Calculated density of states near the Fermi level, density and mean nearest-neighbour distance of crystals that contain molybdenum

For 10 crystals that contain molybdenum, the density of states near the Fermi level, density and mean nearest-neighbour distance given here were calculated with PBEsol, using VASP.

```json
[
  {"crystal": "Ti4MoN5", "structure": "P-6m2", "DOS within 0.2 eV of the Fermi level (states/eV per atom)": 0.75, "density (g/cm³)": 6.2, "mean nearest-neighbour distance (Å)": 2.11},
  {"crystal": "BaSrMo2O6", "structure": "Fm-3m", "DOS within 0.2 eV of the Fermi level (states/eV per atom)": 0.35, "density (g/cm³)": 6.7, "mean nearest-neighbour distance (Å)": 2.16},
  {"crystal": "TiCoMo", "structure": "Ima2", "DOS within 0.2 eV of the Fermi level (states/eV per atom)": 1.03, "density (g/cm³)": 8.2, "mean nearest-neighbour distance (Å)": 2.47},
  {"crystal": "Ti2RuMo", "structure": "P2/m", "DOS within 0.2 eV of the Fermi level (states/eV per atom)": 1.04, "density (g/cm³)": 8.2, "mean nearest-neighbour distance (Å)": 2.58},
  {"crystal": "Co3IrMo4", "structure": "Pmm2", "DOS within 0.2 eV of the Fermi level (states/eV per atom)": 0.92, "density (g/cm³)": 11.9, "mean nearest-neighbour distance (Å)": 2.60},
  {"crystal": "W2MoSi5Ge", "structure": "Cm", "DOS within 0.2 eV of the Fermi level (states/eV per atom)": 0.10, "density (g/cm³)": 9.2, "mean nearest-neighbour distance (Å)": 2.60},
  {"crystal": "ZrTa2MoSi2", "structure": "Fmm2", "DOS within 0.2 eV of the Fermi level (states/eV per atom)": 0.63, "density (g/cm³)": 10.4, "mean nearest-neighbour distance (Å)": 2.60},
  {"crystal": "Ag2Mo5", "structure": "Fmmm", "DOS within 0.2 eV of the Fermi level (states/eV per atom)": 0.68, "density (g/cm³)": 10.5, "mean nearest-neighbour distance (Å)": 2.67},
  {"crystal": "TaWMo", "structure": "Fmm2", "DOS within 0.2 eV of the Fermi level (states/eV per atom)": 0.47, "density (g/cm³)": 15.8, "mean nearest-neighbour distance (Å)": 2.72},
  {"crystal": "PtMo", "structure": "P-3m1", "DOS within 0.2 eV of the Fermi level (states/eV per atom)": 1.07, "density (g/cm³)": 15.8, "mean nearest-neighbour distance (Å)": 2.72}
]
```

Averaged over the 3 crystals that contain titanium, the density is 7.5 g/cm³. For the others it is 11.5 g/cm³. For most pairs of crystals in the table, the one with the larger mean nearest-neighbour distance also has the higher density. An exception is Ag2Mo5 compared with Co3IrMo4: its mean nearest-neighbour distance is larger, 2.67 Å against 2.60 Å, yet its density, 10.5 g/cm³, is lower than the 11.9 g/cm³ of Co3IrMo4.

These results do not indicate whether every crystal listed can be prepared. Some of them have not been made and exist only in calculations.